Each row of the table is one of 19 crystals of space group P2/m. The bulk modulus, volume per atom and Young's modulus are given for each. The calculations used PET-OMat-S and were run in UPET.

```
crystal,bulk modulus (GPa),volume per atom (Å³),Young's modulus (GPa)
In2NiAu,87.2,20.3,78.18
LaAlAu3Ge,88.6,20.6,81.12
CoNi2AuSn4,102.3,18.8,97.94
NiIrRu2Si8,162.1,14.9,121.35
Mn6Ni5Pt,173.0,12.8,124.62
Nb2VRe,218.6,16.2,177.33
CoNiMo2Si8,156.2,14.4,181.20
AgW3,228.4,16.4,183.42
Co4NiCu2Ru,177.5,11.6,201.97
TiTaRu2Si4,174.3,14.6,230.16
Al5Co2NiIr2,187.8,12.6,230.80
CoNi2Pt3,194.2,13.4,232.84
HfNb2N3,266.9,11.3,258.16
NbCrC,223.6,12.0,276.88
Zr2HfTiN4,241.2,11.4,342.46
W2Si3Ge,201.3,14.1,354.75
VWCN,337.9,9.6,438.88
MnFeB8,256.2,7.2,449.47
HfWMo2N4,316.9,10.5,479.01
```

Start with the extremes. LaAlAu3Ge has the largest volume per atom in the table, at 20.6 Å³. MnFeB8 has the smallest, at 7.2 Å³. The volume per atom and the Young's modulus tend to move in opposite directions in this table. A crystal with a larger volume per atom will most often have a lower Young's modulus. A few may break the pattern. The trend does not hold for every pair. Compare W2Si3Ge with Co4NiCu2Ru. The volume per atom of W2Si3Ge is 14.1 Å³, that of Co4NiCu2Ru is 11.6 Å³. But the Young's modulus of W2Si3Ge is higher, at 354.75 GPa against 201.97 GPa. Now group the crystals. Take the 3 that contain gold. Their volume per atom averages 19.9 Å³. For the rest, the average is 12.7 Å³.